**Calculated maximum instantaneous d-shell moment, Sommerfeld coefficient, quasiparticle mass enhancement and maximum lasting d-shell moment of crystals of space group P3m1**

For 14 crystals of space group P3m1, the maximum instantaneous d-shell moment, Sommerfeld coefficient, quasiparticle mass enhancement and maximum lasting d-shell moment were calculated with PBEsol+DMFT using w2dynamics. The results are collected in the following table. Prior to these calculations, all structures had been relaxed using PBEsol. The calculations assume a paramagnet at 600 K.

| crystal | max. instantaneous moment of a d shell (μB) | Sommerfeld coefficient γ (mJ/(K²·mol of atoms)) | mass enhancement | max. lasting moment of a d shell (μB) |
|---|---|---|---|---|
| FeCo3Si2 | 1.749 | 11.28 | 2.2 | 1.006 |
| VW3N4 | 1.741 | 2.28 | 1.2 | 0.396 |
| NbVN2 | 1.762 | 1.87 | 1.3 | 0.298 |
| RuWN2 | 1.570 | 1.69 | 1.1 | 0.105 |
| W3MoN4 | 1.749 | 1.54 | 1.0 | 0.117 |
| Ta3MoN2 | 1.770 | 1.32 | 1.1 | 0.138 |
| Nb3VCN3 | 1.732 | 1.28 | 1.2 | 0.192 |
| NbAlN2 | 1.635 | 1.25 | 1.1 | 0.143 |
| WMoSi2C4 | 1.724 | 1.21 | 1.1 | 0.161 |
| VW3CN3 | 1.723 | 1.04 | 1.0 | 0.123 |
| TiTa3N2 | 1.488 | 1.00 | 1.0 | 0.043 |
| HgPdS2 | 0.992 | 0.90 | 1.1 | 0.059 |
| AuPd2Sn | 0.641 | 0.82 | 1.0 | 0.016 |
| HfMoSi2C4 | 1.734 | 0.58 | 1.1 | 0.114 |

On the whole, the Sommerfeld coefficient is larger where the maximum lasting d-shell moment is larger, though the tendency is not strict. WMoSi2C4 and RuWN2 run against this tendency. WMoSi2C4 has the larger maximum lasting d-shell moment of the two (0.161 μB against 0.105 μB), yet its Sommerfeld coefficient is smaller (1.21 mJ/(K²·mol of atoms) against 1.69 mJ/(K²·mol of atoms)). Averaged over the 3 crystals that contain silicon, the Sommerfeld coefficient is 4.36 mJ/(K²·mol of atoms). For the others the average is 1.36 mJ/(K²·mol of atoms). The Sommerfeld coefficient ranges from 0.58 mJ/(K²·mol of atoms) for HfMoSi2C4 to 11.28 mJ/(K²·mol of atoms) for FeCo3Si2.